Density and volume per atom of crystals that contain gallium

For this table we took 9 crystals that contain gallium and ran PBEsol calculations in VASP to get their density and volume per atom. The mean atomic mass was simply worked out from each formula and was not part of the calculated results.

\begin{tabular}{lrrrr}
\hline
crystal & structure & mean atomic mass (u) & density (g/cm³) & volume per atom (Å³) \\
\hline
AlGa4N5 & R-3m & 38 & 6.795 & 9.19 \\
GaInSn4P2 & P-6m2 & 90 & 6.401 & 23.39 \\
GaIn5As5P & P3m1 & 87 & 5.407 & 26.86 \\
GaInSbP & P3m1 & 84 & 5.191 & 26.98 \\
Al3GaIn4Sb8 & I-4m2 & 99 & 5.178 & 31.75 \\
Al2GaInN4 & Amm2 & 37 & 5.153 & 11.86 \\
Ga3AlAs4 & R3m & 67 & 4.889 & 22.75 \\
GaSi2 & CdI2 type & 42 & 4.494 & 15.51 \\
Al3Ga2InP6 & Cm & 43 & 3.418 & 21.09 \\
\hline
\end{tabular}

Al3GaIn4Sb8 stood out with the largest volume per atom of the set, 31.75 Å³, and AlGa4N5 with the smallest volume per atom, 9.19 Å³. Crystals whose mean atomic mass was higher usually had a volume per atom that was larger as well, with some exceptions.

Take GaInSn4P2 and GaInSbP. GaInSn4P2 had a higher mean atomic mass (90 u vs. 84 u) but a smaller volume per atom (23.39 Å³ vs. 26.98 Å³), which went against the trend. Averaged over the 6 crystals that contain indium, the volume per atom came to 23.66 Å³, and over the rest to 15.82 Å³.